## Computed densities of states near the Fermi level of crystals that contain silicon

Calculated values (PBE, SIESTA 5.4.2) of the densities of states near the Fermi level are listed for 14 crystals that contain silicon. The geometries used here come from a relaxation with r2SCAN. No calculation is needed for the mean atomic mass, which follows from the formula.

| crystal | DOS within 0.2 eV of the Fermi level (states/eV per atom) | mean atomic mass (u) |
|---|---|---|
| WSiN2 (P3m1) | 0.088 | 59.98 |
| Ru5Si4Ge (R-3m) | 0.148 | 69.03 |
| Ta2NbSi2C5 (Imm2) | 0.200 | 57.10 |
| Pd4Pt2Si3 (Amm2) | 0.202 | 100.01 |
| Hf3SiCN3 (P4mm) | 0.241 | 77.20 |
| Hf2SiC (Pmmn) | 0.250 | 99.27 |
| IrSi (Pnma) | 0.386 | 110.15 |
| Ta3VSi4 (Pmmm) | 0.449 | 88.27 |
| WMoSiC (Pmm2) | 0.471 | 79.97 |
| V2Pd4Si3 (Amm2) | 0.483 | 67.98 |
| TiIrSi2 (P2_1/m) | 0.522 | 74.06 |
| Ta2Si3Ge (F222) | 0.575 | 86.46 |
| TiTaSi2 (P4/mmm) | 0.623 | 71.25 |
| ZrTaV2Si4 (Pmm2) | 0.678 | 60.80 |

In this table, density of states near the Fermi level and mean atomic mass show no clear relation.